Results for crystals that contain silicon: volumes per atom

We calculated the volumes per atom of 8 crystals that contain silicon with PBE, using VASP, and collect the values below. The mean atomic mass column is computed from the chemical formula alone.

```
crystal     structure  volume per atom (Å³)  mean atomic mass (u)
VNi15Si4       P4/mmm                 10.79                 52.18
Ta6Fe16Si7      Fm-3m                 12.09                 75.03
Ni3PdSi8         Cmmm                 14.19                 42.26
CoPd2PtSi4         Pm                 14.26                 72.40
RuSi2        fluorite                 15.25                 52.41
PdPtSi         P4/nmm                 15.75                109.86
SiO2              R32                 16.40                 20.03
Sm3Fe4Si4        Immm                 17.09                 71.53
```

Of all entries, Sm3Fe4Si4 has the largest volume per atom, 17.09 Å³, and VNi15Si4 the smallest, 10.79 Å³. We find no clear link between the volume per atom and the mean atomic mass for this set of crystals.